Computed change in volume per atom, density of states near the Fermi level and substitution energy across point defects in crystals that contain zirconium

Using the unnamed code with PBEsol, we obtained the change in volume per atom, density of states near the Fermi level and substitution energy of 12 point defects in crystals that contain zirconium, listed below.

| crystal | crystal structure | defect | change in volume (%) | DOS within 0.4 eV of the Fermi level (states/eV per atom) | substitution energy (eV) |
|---|---|---|---|---|---|
| ZrPd7As2 | I4/mmm | Nb-doped, cell of 50 atoms | −0.2 | 0.46 | 1.88 |
| Zr2Ti2Si3Ge | Pm | Sb-doped, cell of 32 atoms | 1.9 | 0.45 | 1.41 |
| Zr3NbN4 | Cmmm | F-doped, cell of 32 atoms | 1.2 | 0.37 | 0.44 |
| ZrHfSi2 | P2_1/m | In-doped, cell of 32 atoms | 1.9 | 0.31 | 2.06 |
| ZrHfTi2Si8 | Cm | V-doped, cell of 24 atoms | −1.0 | 0.35 | 1.05 |
| Zr5Si3 | P6_3/mcm | Sn-doped, cell of 32 atoms | 1.5 | 0.54 | 0.95 |
| Zr5Te4 | I4/m | Hf-doped, cell of 27 atoms | −0.3 | 0.64 | 0.40 |
| ZrTe | WC type | S-doped, cell of 36 atoms | −1.3 | 0.26 | −0.89 |
| ZrHf5 | P-6m2 | W-doped, cell of 24 atoms | −1.4 | 1.02 | 1.37 |
| Zr3CN | R-3 | Sc-doped, cell of 30 atoms | −0.2 | 0.61 | 0.32 |
| ZrN | rock salt | O-doped, cell of 54 atoms | 0.1 | 0.32 | −1.42 |
| ZrHf3Mo2N6 | R3 | Nb-doped, cell of 48 atoms | −0.6 | 0.39 | 0.36 |

At the two ends of the density of states near the Fermi level range sit W-doped ZrHf5, with 1.02 states/eV per atom, and S-doped ZrTe, with 0.26 states/eV per atom. We find no clear connection between the change in volume per atom and the density of states near the Fermi level in this set.

Defect energies are for neutral defects, with atoms exchanged with the pure elements.